## Selected crystals that contain platinum: calculated transverse speeds of sound

This table contains calculated transverse speeds of sound for 12 crystals that contain platinum. Method: EAM. Code: LAMMPS. The mean atomic mass is fixed by the formula and does not depend on the calculations.

```json
[
  {"crystal": "Co4Ni8PdPt (P2/m)", "transverse speed of sound (km/s)": 2.562, "mean atomic mass (u)": 71.9},
  {"crystal": "Co3Ni2Pt (I4_1/amd)", "transverse speed of sound (km/s)": 2.303, "mean atomic mass (u)": 81.5},
  {"crystal": "Fe7Pd6Pt (P4/mmm)", "transverse speed of sound (km/s)": 2.260, "mean atomic mass (u)": 87.5},
  {"crystal": "NiCu2Pt (C2/m)", "transverse speed of sound (km/s)": 2.125, "mean atomic mass (u)": 95.2},
  {"crystal": "Fe8Ni3Pt (P-3m1)", "transverse speed of sound (km/s)": 2.013, "mean atomic mass (u)": 68.2},
  {"crystal": "Fe3NiPdPt (Pmm2)", "transverse speed of sound (km/s)": 1.985, "mean atomic mass (u)": 88.0},
  {"crystal": "Fe2Co2Pt (R3m)", "transverse speed of sound (km/s)": 1.955, "mean atomic mass (u)": 84.9},
  {"crystal": "Ta8Ni3Pt (Ibam)", "transverse speed of sound (km/s)": 1.858, "mean atomic mass (u)": 151.6},
  {"crystal": "Cu2AgPt (I4/mmm)", "transverse speed of sound (km/s)": 1.843, "mean atomic mass (u)": 107.5},
  {"crystal": "Fe2NiPt (Pmmm)", "transverse speed of sound (km/s)": 1.824, "mean atomic mass (u)": 91.4},
  {"crystal": "Fe3Co3Pt2 (Pmmm)", "transverse speed of sound (km/s)": 1.799, "mean atomic mass (u)": 91.8},
  {"crystal": "Ag5Pt (P-3m1)", "transverse speed of sound (km/s)": 1.724, "mean atomic mass (u)": 122.4}
]
```

Of the crystals listed, Co4Ni8PdPt has the highest transverse speed of sound (2.562 km/s) and Ag5Pt the lowest (1.724 km/s). The table shows a broad inverse relation between mean atomic mass and transverse speed of sound: a higher mean atomic mass usually accompanies a lower transverse speed of sound. An exception is NiCu2Pt: its mean atomic mass is higher than that of Fe2Co2Pt (95.2 u against 84.9 u), yet its transverse speed of sound is higher (2.125 km/s against 1.955 km/s).